For 13 point defects in crystals that contain tin, the table gives the substitution energy, distance to the site's neighbours and change in volume per atom. These are calculated values, obtained with MACE-MPA-0 in MACE.

| crystal | crystal structure | defect | substitution energy (eV) | mean distance to neighbours (Å) | change in volume (%) |
|---|---|---|---|---|---|
| SiSn | P3m1 | P-doped, cell of 24 atoms | -0.21 | 2.6175 | -2.5 |
| BeAg2SnS4 | I-4 | V-doped, cell of 32 atoms | -0.93 | 2.2210 | -1.7 |
| BeSnAsP | Cc | B-doped, cell of 32 atoms | 1.16 | 2.1136 | -1.5 |
| SnPbTeS | R3m | As-doped, cell of 28 atoms | 0.84 | 3.0851 | -0.7 |
| Si2Ge2SnC | P3m1 | As-doped, −2% biaxial strain in the (0001) plane, cell of 24 atoms | -0.22 | 2.3944 | 0.0 |
| ZnIn2SnAs4 | I-42m | Ge-doped, cell of 32 atoms | 0.73 | 2.5910 | 0.1 |
| Sn2TeS3 | R-3m | As-doped, cell of 24 atoms | 1.21 | 2.7408 | 0.5 |
| Ge3Sn3N8 | P-6 | C-doped, cell of 28 atoms | 1.97 | 2.0952 | 0.5 |
| InNi3Sn2 | P6/mmm | Pb-doped, cell of 36 atoms | 0.60 | 2.6961 | 0.6 |
| SnP | rock salt | Ge-doped, cell of 32 atoms | 0.41 | 2.8282 | 0.8 |
| SnS2 | I4_1/amd | Be-doped, cell of 24 atoms | 0.88 | 2.4219 | 1.5 |
| Mg2SnS4 | Pnma | Na-doped, cell of 28 atoms | 1.47 | 2.8066 | 2.4 |
| SiGe2SnO8 | Cmm2 | Bi-doped, cell of 24 atoms | 3.33 | 2.1664 | 7.6 |

We see no clear trend linking the substitution energy to the distance to the site's neighbours in this set. The distance to the site's neighbours is largest for As-doped SnPbTeS, with 3.0851 Å, and smallest for C-doped Ge3Sn3N8, with 2.0952 Å. If we split the table, the 3 crystals that contain germanium come to a mean distance to the site's neighbours of 2.2187 Å, compared with 2.6122 Å for the remaining ones.